### Crystals of four elements: mean nearest-neighbour distance and band gap

We calculated the mean nearest-neighbour distance and band gap of 19 crystals of four elements with BEEF-vdW, using VASP, and collected the results in the table below.

| crystal | structure | mean nearest-neighbour distance (Å) | band gap (eV) |
|---|---|---|---|
| AlGaIn2Te4 | I-42m | 2.870 | 0.2 |
| Cu2HgSnTe4 | Fmm2 | 2.699 | 0.0 |
| CdCu2SnTe4 | I-42m | 2.697 | 0.0 |
| Ti2CoRuSb2 | R3m | 2.574 | 0.0 |
| Al7Co4NiPt2 | Pm | 2.505 | 0.0 |
| Al2CuAsSe2 | I-4m2 | 2.463 | 0.7 |
| BaNaTa2O6 | P4/mmm | 2.198 | 0.0 |
| K2TaNbO6 | Fm-3m | 2.186 | 1.8 |
| InBAsP | R3m | 2.171 | 0.0 |
| ZrHf2W3N6 | P3 | 2.103 | 0.0 |
| Y2CuAgO4 | P-6m2 | 2.058 | 2.0 |
| Y2CuAgO4 | P-3m1 | 2.058 | 1.9 |
| BaAl2SnO6 | P4/mmm | 2.039 | 0.0 |
| Sr2SiGeO6 | P4/mmm | 2.018 | 0.8 |
| SrBiAsO6 | P312 | 1.994 | 1.5 |
| Al4CN2O | I-42m | 1.921 | 2.2 |
| TaNbGa2O8 | Cm | 1.901 | 3.7 |
| LaYSi2O7 | C2 | 1.768 | 4.5 |
| ZnCdC2N4 | R-3m | 1.506 | 2.2 |

Looking at the mean nearest-neighbour distance, AlGaIn2Te4 comes out on top with 2.870 Å, and ZnCdC2N4 comes last with 1.506 Å. Broadly speaking, the crystals whose band gap is larger are the ones whose mean nearest-neighbour distance is smaller.

One exception is Al2CuAsSe2 compared with BaAl2SnO6: Al2CuAsSe2 has the larger band gap of the two (0.7 eV against 0.0 eV), yet its mean nearest-neighbour distance is larger (2.463 Å against 2.039 Å). A further exception shows up for AlGaIn2Te4 and BaNaTa2O6. With 0.2 eV against 0.0 eV, AlGaIn2Te4 has the larger band gap of the two, while its mean nearest-neighbour distance (2.870 Å) is larger than that of BaNaTa2O6 (2.198 Å).